Below are 8 crystals of space group R3m. For each one, the table gives density, mean nearest-neighbour distance and minimum direct gap. The values come from LDA calculations in SIESTA.

```
crystal,density (g/cm³),mean nearest-neighbour distance (Å),minimum direct gap (eV)
CdHgS2,6.4,2.5083,0.231
GeBiSbSe4,6.7,2.8208,0.415
Al2In3As3P2,4.6,2.4789,0.670
GaInCdO4,6.8,2.0258,0.711
GaInS2,4.6,2.4281,0.899
MoO2,6.6,2.0147,1.351
Mg5SeS4,2.4,2.4520,2.676
AlN,3.3,1.8782,4.494
```

The mean nearest-neighbour distance ranges from 1.8782 Å for AlN to 2.8208 Å for GeBiSbSe4. Minimum direct gap and mean nearest-neighbour distance tend to move in opposite directions. Where the minimum direct gap is larger, the mean nearest-neighbour distance is usually smaller. Compare Mg5SeS4 with GaInCdO4. Mg5SeS4 has the larger minimum direct gap: 2.676 eV against 0.711 eV. Its mean nearest-neighbour distance is larger, though: 2.4520 Å against 2.0258 Å.